For 8 sheets that contain tellurium, the energy above the bulk, density of states near the Fermi level and mean nearest-neighbour distance were obtained from PBE+D3(BJ) calculations carried out with GPAW, and the results are collected in the following table.

```
crystal          form  energy above the bulk (J/m²)  DOS within 0.2 eV of the Fermi level (states/eV per atom)  mean nearest-neighbour distance (Å)
Cu2TeS       3 layers                           0.9                                                      0.640                               2.3814
LaLuTe6      2 layers                           0.4                                                      0.240                               3.1051
ZrTe2        5 layers                           0.6                                                      0.335                               2.8833
TiTeS    single layer                           0.5                                                      0.446                               2.5244
NbSbTe4  single layer                           0.5                                                      0.548                               2.8754
BeSiTeC      3 layers                           0.7                                                      0.175                               2.0202
TaWTe4       2 layers                           0.7                                                      0.537                               2.7315
ZrTeSe       5 layers                           0.5                                                      0.252                               2.7467
```

A larger mean nearest-neighbour distance is usually accompanied by a lower energy above the bulk in this table. Not every pair follows the trend. ZrTe2, whose mean nearest-neighbour distance is larger than that of TiTeS (2.8833 Å versus 2.5244 Å), has an energy above the bulk of 0.6 J/m², which is higher than the 0.5 J/m² found for TiTeS. Among the crystals in the table, Cu2TeS has the highest energy above the bulk, at 0.9 J/m², while LaLuTe6 has the lowest, at 0.4 J/m².